Minimum optical phonon frequency, bulk modulus and density of states near the Fermi level in crystals that contain selenium, calculated values

Values of minimum optical phonon frequency, bulk modulus and density of states near the Fermi level for 7 crystals that contain selenium. They were calculated in GPAW with PBEsol. Unlike the other columns, the mean atomic mass is derived from the formula.

```
crystal   structure  min. optical phonon at Γ (cm⁻¹)  bulk modulus (GPa)  mean atomic mass (u)  DOS within 0.2 eV of the Fermi level (states/eV per atom)
SbSe3        P4/mmm                            39.77                75.1                    90                                                        0.6
PdPtSe2       P-3m1                            57.33               136.8                   115                                                        0.5
MgCuSe2       P-6m2                            51.55                63.0                    61                                                        0.4
GaInSe2      P4/mmm                            52.22                62.8                    86                                                        0.4
Zn3TeSe2      P-3m1                            36.54                74.6                    80                                                        0.3
Ta2SeC         Imm2                           107.34               229.3                   113                                                        0.2
CdPbSe2      P4/mmm                            29.07                59.8                   119                                                        0.2
```

The bulk modulus of Ta2SeC is 229.3 GPa, the highest here. The bulk modulus of CdPbSe2 is 59.8 GPa, the lowest here. A higher bulk modulus mostly goes with a higher minimum optical phonon frequency in this table. An example that breaks the trend is SbSe3, whose bulk modulus of 75.1 GPa is higher than the 62.8 GPa of GaInSe2, but whose minimum optical phonon frequency of 39.77 cm⁻¹ is lower than the 52.22 cm⁻¹ of GaInSe2.